The following table gives the distance to the site's neighbours, substitution energy and maximum gap near the Fermi level of 18 silicon-doped crystals, as calculated in the unnamed code with PBEsol.

```
crystal,crystal structure,defect,mean distance to neighbours (Å),substitution energy (eV),max. gap near the Fermi level (eV)
ZnGeO3,Pnma,"Si-doped, cell of 40 atoms",1.8264,-2.74,2.10
Ba2In2O5,Ima2,"Si-doped, cell of 36 atoms",1.9791,-2.18,0.69
Zn3Al2SnO8,Cm,"Si-doped, cell of 28 atoms",1.7603,2.14,1.39
ZrO2,P2_1/c,"Si-doped, cell of 24 atoms",2.2730,8.89,1.84
GaAlP2,I-42d,"Si-doped, cell of 32 atoms",2.2789,1.50,1.19
GaP,wurtzite,"Si-doped, −0.75% biaxial strain in the (0001) plane, cell of 36 atoms",2.2741,1.25,1.14
Ca2SnO4,Pbam,"Si-doped, cell of 28 atoms",1.8843,-2.03,2.75
CuIrGeS4,Imma,"Si-doped, cell of 28 atoms",2.3296,-0.88,0.66
Ga4CdO7,C2/c,"Si-doped, cell of 24 atoms",1.6594,-1.63,2.05
ZnGeAs2,I-42d,"Si-doped, cell of 40 atoms",2.3733,-0.17,0.25
Cu3PSe4,Pmn2_1,"Si-doped, cell of 32 atoms",2.3033,-1.17,0.34
GaAlAs2,Cm,"Si-doped, cell of 36 atoms",2.3988,1.40,1.09
MgAlInSe4,I-4,"Si-doped, cell of 56 atoms",2.2947,2.27,1.71
BaTiO3,P4mm,"Si-doped, cell of 30 atoms",2.3719,9.57,1.40
Ag5PS4Cl2,Amm2,"Si-doped, cell of 48 atoms",2.1401,-0.59,1.28
NbGa2SbO8,Cm,"Si-doped, cell of 48 atoms",1.8265,-1.21,1.83
AlGa2InO6,Cm,"Si-doped, cell of 30 atoms",1.6654,-0.99,2.16
GeS2,I-42d,"Si-doped, cell of 48 atoms",2.1386,-1.00,2.35
```

In most cases, a larger maximum gap near the Fermi level goes together with a smaller distance to the site's neighbours. One exception: Si-doped MgAlInSe4 has a larger maximum gap near the Fermi level than Si-doped Ba2In2O5 (1.71 eV against 0.69 eV), while the distance to the site's neighbours of Si-doped MgAlInSe4 is larger (2.2947 Å against 1.9791 Å).

The 9 crystals that contain oxygen have a mean distance to the site's neighbours of 1.9163 Å. For the others, the mean is 2.2813 Å. Si-doped Zn3Al2SnO8 and Si-doped BaTiO3 have nearly the same maximum gap near the Fermi level (1.39 eV and 1.40 eV), yet their values of distance to the site's neighbours differ clearly: 1.7603 Å and 2.3719 Å. At the upper end of the distance to the site's neighbours values is Si-doped GaAlAs2, with 2.3988 Å. At the lower end is Si-doped Ga4CdO7, with 1.6594 Å. The energies listed assume neutral defects and atoms exchanged with the pure elements.